This section turns to 20 crystals with the zinc-blende structure, whose lattice parameter a, minimum direct gap and density were computed with LDA as implemented in Quantum ESPRESSO and are listed in the table that follows.

```
crystal  a (Å)  minimum direct gap (eV)  density (g/cm³)
PbO       5.51                     0.41             8.88
LiF       4.20                     8.00             2.32
MgTe      6.37                     2.38             3.91
ZnO       4.50                     0.70             5.95
CdSe      6.02                     0.36             5.84
RuSi      5.22                     0.48             6.03
BSb       5.19                     2.92             6.30
MgS       5.59                     3.36             2.14
BeS       4.79                     5.48             2.48
SrO       5.48                     3.43             4.19
SiGe      5.50                     1.72             4.03
CuBr      5.51                     0.44             5.71
TiC       4.65                     0.30             3.96
BeSe      5.08                     4.42             4.45
ZnSe      5.57                     1.25             5.57
CdTe      6.41                     0.60             6.05
MgO       4.52                     3.75             2.91
SiC       4.32                     4.55             3.29
NaF       4.98                     5.46             2.25
BN        3.58                     8.88             3.59
```

As a rough tendency, rather than a strict rule, the minimum direct gap is smaller for those crystals whose density is higher. An exception can be seen in BSb compared with TiC, since BSb has a higher density (6.30 g/cm³ as opposed to 3.96 g/cm³) but a larger minimum direct gap (2.92 eV as opposed to 0.30 eV). The highest density in the table is found for PbO, namely 8.88 g/cm³, and the lowest for MgS, namely 2.14 g/cm³. The mean density is 2.99 g/cm³ among the 3 crystals that contain magnesium and 4.76 g/cm³ among those that do not.